**Data on phosphorus-doped crystals that contain nitrogen: change in volume per atom, gap between filled and empty levels and substitution energy**

Calculations with PBEsol in the unnamed plane-wave code gave the change in volume per atom, gap between filled and empty levels and substitution energy listed here for 8 phosphorus-doped crystals that contain nitrogen.

| crystal | crystal structure | defect | change in volume (%) | gap between filled and empty levels (eV) | substitution energy (eV) |
|---|---|---|---|---|---|
| GaN | zinc blende | P-doped, cell of 54 atoms | 2.42 | 1.260 | 2.4 |
| InAlN2 | Cm | P-doped, cell of 32 atoms | 3.74 | 0.111 | 2.1 |
| Zn3N2 | Ia-3 | P-doped, cell of 40 atoms | 3.33 | 0.000 | 0.0 |
| ZrZnN2 | P3m1 | P-doped, cell of 36 atoms | 2.61 | 1.738 | 1.3 |
| AlN | zinc blende | P-doped, cell of 54 atoms | 2.81 | 2.130 | 4.4 |
| AlGa7N8 | Cm | P-doped, cell of 48 atoms | 2.63 | 1.881 | 2.3 |
| InN | wurtzite | P-doped, cell of 48 atoms | -1.62 | 0.000 | -0.4 |
| Ba3ZnN2O | P4/mmm | P-doped, cell of 28 atoms | 3.93 | 0.632 | -0.2 |

Where the gap between filled and empty levels is larger, the substitution energy is mostly higher too. P-doped ZrZnN2 and P-doped GaN go against this tendency. The gap between filled and empty levels of P-doped ZrZnN2 is larger (1.738 eV against 1.260 eV), yet its substitution energy is lower: 1.3 eV against 2.4 eV. The defects are in the neutral charge state, and their energies are given for exchange of atoms with the pure elements.